## Densities of states near the Fermi level of selected crystals of three elements

Calculated values of densities of states near the Fermi level are tabulated for 15 crystals of three elements. The method is r2SCAN+rVV10 and the program VASP 6.6.1. Before these calculations, the structures were relaxed with LDA. The mean atomic mass needs no calculation beyond the formula itself.

```
crystal	structure	DOS within 0.2 eV of the Fermi level (states/eV per atom)	mean atomic mass (u)
Ti2MnCr	Heusler	1.61	51
Ti2InAg	P4mm	0.92	80
ScTa2Fe	P4/mmm	0.73	116
CoAg5Sn2	Pmm2	0.50	104
Ti2Nb3N5	P-6m2	0.46	44
CuBiN2	I-42d	0.40	75
NiAg5Sn2	Pmm2	0.32	104
CuPtSn2	P-3m1	0.31	124
InAuSn	Cm	0.30	144
Al4CuRu	Cmmm	0.29	45
TiWC2	R-3m	0.28	64
Ag5PdSn2	Pmm2	0.27	110
Mg2AgAu	Heusler	0.25	88
Pt4Si3Ge	Pm	0.21	117
PdPtSi2	Pmn2_1	0.21	89
```

The mean atomic mass and the density of states near the Fermi level appear unrelated for these crystals.